# Computed maximum atomic spin moment and lattice parameter a across crystals of the WC type

For 9 crystals of the WC type I computed the maximum atomic spin moment and lattice parameter a with PBE in GPAW 26.7.0, and the results are collected in the table below.

| crystal | max. spin moment of an atom (μB) | a (Å) |
|---|---|---|
| FePt | 2.9 | 2.73 |
| CoPd | 2.0 | 2.70 |
| CoRu | 1.0 | 2.64 |
| FePd | 2.9 | 2.73 |
| FeNi | 2.5 | 2.52 |
| CoOs | 0.9 | 2.66 |
| FeCo | 2.5 | 2.51 |
| NiPt | 0.8 | 2.72 |
| VC | 0.6 | 2.85 |

Sorting by maximum atomic spin moment tells little about the lattice parameter a here, as the two do not appear to be related. Taking only the 4 crystals that contain iron, the average lattice parameter a is 2.62 Å, compared with 2.71 Å for those that do not.